Below are 6 crystals that contain silver. Their width of the top valence band and volume per atom were calculated using PBE as implemented in the unnamed code. The mean atomic mass is not a calculated result but follows from the formula.

```
crystal       structure  top valence band width (eV)  mean atomic mass (u)  volume per atom (Å³)
BaAg2GeS4         I-42m                         1.29                  69.2                 24.25
AgBr          rock salt                         2.16                  93.9                 24.91
Cs2AgBiBr6        Fm-3m                         1.05                 106.2                 37.81
AgI            wurtzite                         1.22                 117.4                 36.41
AgCl          rock salt                         2.17                  71.7                 22.09
AgI         zinc blende                         1.59                 117.4                 36.39
```

In most cases a crystal with a larger width of the top valence band has a smaller volume per atom. Compare AgBr and BaAg2GeS4: 2.16 eV against 1.29 eV for the width of the top valence band, but 24.91 Å³ against 24.25 Å³ for the volume per atom, so the volume per atom of AgBr is larger despite its larger width of the top valence band. The width of the top valence band ranges from 1.05 eV for Cs2AgBiBr6 to 2.17 eV for AgCl.